## Crystals of space group R-3m: elastic constant C12 and Debye temperature

The elastic constant C12 and Debye temperature of 11 crystals of space group R-3m are shown below. They were computed with UPET at the PET-OMat-S level. Unlike the other values, the mean atomic mass follows directly from the formula.

```
crystal    C12 (GPa)  mean atomic mass (u)  elastic Debye temperature (K)
InPb              37                161.01                           93.2
Ta2Mo3           168                129.95                          341.8
PbSnS2            30                 97.51                          231.4
ZnPbS2            60                 84.17                          151.0
Ta2Nb2WB5        131                 78.56                          549.1
LaCo2Si           43                 71.22                          279.7
Co2Ni2Ag         133                 68.62                          384.3
Ti2Ni3S2          87                 47.99                          410.5
Co2Ni3O5         120                 37.39                          556.4
YSc6N7            95                 32.62                          807.8
TiCr4C5          155                 31.59                          845.9
```

Among these crystals, the Debye temperature is highest for TiCr4C5 and lowest for InPb. The values are 845.9 K and 93.2 K. The table shows a tendency. The higher the mean atomic mass, the lower the Debye temperature, in most cases. Compare Ta2Mo3 and ZnPbS2. The mean atomic mass is 129.95 u for Ta2Mo3 and 84.17 u for ZnPbS2. The Debye temperature is 341.8 K for Ta2Mo3 and 151.0 K for ZnPbS2. So Ta2Mo3 has the higher mean atomic mass but the higher Debye temperature. The comparison of Ta2Nb2WB5 with Co2Ni2Ag also runs against the tendency. The mean atomic mass of Ta2Nb2WB5 is 78.56 u, and that of Co2Ni2Ag is 68.62 u. The Debye temperature of Ta2Nb2WB5, however, is higher, at 549.1 K compared with 384.3 K. The mean Debye temperature is 158.5 K for the 3 crystals that contain lead. It is 521.9 K for the rest.